Calculated Fermi velocity and basal-plane product of resistivity and mean free path of crystals of space group I4/mmm that contain cobalt

The Fermi velocity and basal-plane product of resistivity and mean free path of 8 crystals of space group I4/mmm that contain cobalt are shown below. They were computed with VASP at the PBE level.

| crystal | mean Fermi velocity (×10⁵ m/s) | basal-plane product of resistivity and mean free path (×10⁻¹⁶ Ω m²) |
|---|---|---|
| CoNi2Pd | 2.5 | 5.8 |
| Co2Ir | 3.0 | 4.5 |
| Al2Co | 3.2 | 13.1 |
| Co2Cu | 3.4 | 5.3 |
| Co3Cu | 2.5 | 6.5 |
| FeCo2 | 3.7 | 5.9 |
| Co2PdPt | 3.0 | 6.7 |
| Co2NiCu | 2.6 | 6.5 |

Of the crystals in the table, Al2Co has the largest basal-plane product of resistivity and mean free path, at 13.1 ×10⁻¹⁶ Ω m². Co2Ir has the smallest, at 4.5 ×10⁻¹⁶ Ω m². In this table, the Fermi velocity and the basal-plane product of resistivity and mean free path show no clear relation.